Volume per atom and electronic permittivity in a set of crystals of space group P-43m that contain sulfur

For 6 crystals of space group P-43m that contain sulfur, the volume per atom and electronic permittivity were calculated with r2SCAN+D4, using the unnamed code, and are listed in the table.

```
crystal  volume per atom (Å³)  electronic relative permittivity
Cd4SeS3                25.915                              5.75
Zn3CdS4                20.686                              5.47
Zn4SeS3                20.095                              5.67
Be4SO3                  8.515                              3.66
Be4S3O                 12.128                              4.82
ZnCd3S4                23.530                              5.51
```

The volume per atom ranges from 8.515 Å³ for Be4SO3 to 25.915 Å³ for Cd4SeS3. As a rule, the volume per atom is larger where the electronic permittivity is higher, though the trend is not strict. One exception is Zn4SeS3. Its electronic permittivity of 5.67 is higher than the 5.47 of Zn3CdS4, but its volume per atom, 20.095 Å³, is smaller than that of Zn3CdS4, 20.686 Å³.